The table lists density of states near the Fermi level, mean nearest-neighbour distance and maximum atomic spin moment for 9 crystals of three elements, calculated with PW91 in SIESTA. The mean atomic mass is not a calculated result. It follows from the formula.

\begin{tabular}{lrrrr}
\hline
crystal & DOS within 0.2 eV of the Fermi level (states/eV per atom) & mean nearest-neighbour distance (Å) & mean atomic mass (u) & max. spin moment of an atom (μB) \\
\hline
Cr2TeSe (P-3m1) & 0.40 & 2.78 & 77.64 & 4.10 \\
La2MnGa6 (Fm-3m) & 0.34 & 2.71 & 83.46 & 3.15 \\
CrTlS2 (R3m) & 0.34 & 2.60 & 80.12 & 2.87 \\
Co2NiPt (P3m1) & 0.90 & 2.49 & 92.91 & 1.80 \\
Cs2CuF6 (Fm-3m) & 0.61 & 2.17 & 49.26 & 0.45 \\
MgCuO2 (R-3m) & 0.78 & 2.13 & 29.96 & 0.57 \\
TaCrN2 (Imm2) & 0.53 & 2.12 & 65.24 & 0.99 \\
NbRuO4 (Cmmm) & 0.61 & 2.02 & 43.00 & 0.77 \\
TaVO4 (Cmmm) & 0.52 & 2.00 & 49.31 & 1.78 \\
\hline
\end{tabular}

Co2NiPt (maximum atomic spin moment 1.80 μB, density of states near the Fermi level 0.90 states/eV per atom) and TaVO4 (maximum atomic spin moment 1.78 μB, density of states near the Fermi level 0.52 states/eV per atom) match in maximum atomic spin moment but not in density of states near the Fermi level. Crystals with a larger maximum atomic spin moment mostly have a lower density of states near the Fermi level.

The comparison between Co2NiPt and Cs2CuF6 breaks the pattern. The maximum atomic spin moment is 1.80 μB for Co2NiPt and 0.45 μB for Cs2CuF6, but the density of states near the Fermi level of Co2NiPt, 0.90 states/eV per atom, is higher than the 0.61 states/eV per atom found for Cs2CuF6. Of the entries, 3 contain chromium. Their density of states near the Fermi level averages 0.42 states/eV per atom, that of the others 0.63 states/eV per atom.